For 7 crystals of space group P2/m that contain cobalt, the table gives the lattice parameter b and lattice parameter a, as calculated with r2SCAN in the unnamed code.

| crystal | b (Å) | a (Å) |
|---|---|---|
| Al5Co | 2.81 | 4.69 |
| Fe3Co2Ni7 | 3.50 | 4.99 |
| MnFe2Co2Ni7 | 3.52 | 5.00 |
| Mn3Co2Ni7 | 3.59 | 5.03 |
| CoNi2RuSi8 | 3.80 | 6.69 |
| Co2NiRuSi8 | 3.80 | 6.64 |
| In4Co7Au | 4.30 | 5.35 |

The largest lattice parameter b belongs to In4Co7Au, at 4.30 Å. The smallest belongs to Al5Co, at 2.81 Å. The lattice parameter a tends to be larger where the lattice parameter b is larger. An exception: the lattice parameter b of In4Co7Au is larger than that of CoNi2RuSi8 (4.30 Å against 3.80 Å), but its lattice parameter a is smaller (5.35 Å against 6.69 Å).